## Worked example: surface energy and electron affinity of films with (110) faces

The following table collects the surface energy and electron affinity for 9 films with (110) faces. Every entry comes from a calculation with PBE in VASP 6.6.1.

| crystal | crystal structure | film | surface energy (J/m²) | electron affinity (eV) |
|---|---|---|---|---|
| CdSe(110) | zinc blende | 13.1 Å | 0.27 | 4.57 |
| BaSrO2(110) | P4/mmm | 13.6 Å | 0.33 | 1.10 |
| Ba2InBi(110) | Amm2 | 7.2 Å | 0.35 | 2.59 |
| PbS(110) | rock salt | 10.6 Å | 0.46 | 4.25 |
| VCrO4(110) | I4_1md | 9.1 Å | 0.51 | 5.99 |
| CaHF(110) | half-Heusler | 5.8 Å | 0.56 | 0.95 |
| LaH3(110) | Fm-3m | 9.8 Å | 0.76 | 1.72 |
| Si3GeC2(110) | C222_1 | 9.1 Å | 1.21 | 4.14 |
| TiO2(110) | I4_1/amd | 4.0 Å | 1.40 | 4.20 |

Reading down the electron affinity column, VCrO4(110) has the largest value at 5.99 eV, and CaHF(110) has the smallest at 0.95 eV. Comparing electron affinity with surface energy, we find no clear relation between the two in this table.